### Calculated change in volume per atom and maximum gap near the Fermi level of boron-doped crystals

Below are calculated change in volume per atom and maximum gap near the Fermi level for 8 boron-doped crystals. The values come from r2SCAN calculations run in VASP 6.6.1.

```
crystal  crystal structure                     defect  change in volume (%)  max. gap near the Fermi level (eV)
SnC                 P6_3mc  B-doped, cell of 32 atoms                 0.902                                 0.8
C                     Ia-3  B-doped, cell of 32 atoms                 0.839                                 2.3
CaCN2                 R-3m  B-doped, cell of 32 atoms                 0.356                                 3.8
Si5SnC6                 Cm  B-doped, cell of 36 atoms                -1.623                                 2.3
SiGe                 P-6m2  B-doped, cell of 36 atoms                -2.323                                 0.5
Si3N4                I-43d  B-doped, cell of 28 atoms                -2.440                                 4.2
Si7Ge6C                 R3  B-doped, cell of 28 atoms                -2.711                                 0.7
GaAs           zinc blende  B-doped, cell of 32 atoms                -2.917                                 1.0
```

The change in volume per atom ranges from -2.917 % for B-doped GaAs to 0.902 % for B-doped SnC. Sorting by maximum gap near the Fermi level leaves the change in volume per atom without a recognizable pattern. The mean change in volume per atom is -0.447 % for the 5 crystals that contain carbon and -2.560 % for all others.